Gap between filled and empty levels and defect formation energy of point defects in crystals that contain oxygen

The table lists 8 point defects in crystals that contain oxygen. For each one it gives the gap between filled and empty levels and defect formation energy. All values were calculated with rev-vdW-DF2 in Quantum ESPRESSO.

| crystal | crystal structure | defect | gap between filled and empty levels (eV) | defect formation energy (eV) |
|---|---|---|---|---|
| MgPbO2 | P4mm | Mg vacancy (site 3 of 3), cell of 23 atoms | 0.00 | 7.04 |
| SiO2 | I4/mcm | Si interstitial, cell of 25 atoms | 2.06 | 3.85 |
| GeSnO2 | P4/nmm | H interstitial, −0.75% biaxial strain in the (001) plane, cell of 33 atoms | 0.00 | 1.18 |
| Zn3GeO4 | R3m | Zn vacancy (3-fold site), cell of 31 atoms | 0.63 | 0.69 |
| Tl4CdCl4O | I4/mmm | H interstitial, cell of 31 atoms | 0.00 | 0.65 |
| WMoO6 | Pm | Mo-on-W antisite, cell of 32 atoms | 1.38 | 0.59 |
| SnPb2O3 | P2_1/m | Li interstitial, cell of 25 atoms | 0.00 | 0.04 |
| SnPbO2 | P4mm | Sn-on-Pb antisite, cell of 32 atoms | 0.68 | −0.41 |

In this table, defect formation energy and gap between filled and empty levels show no clear relation.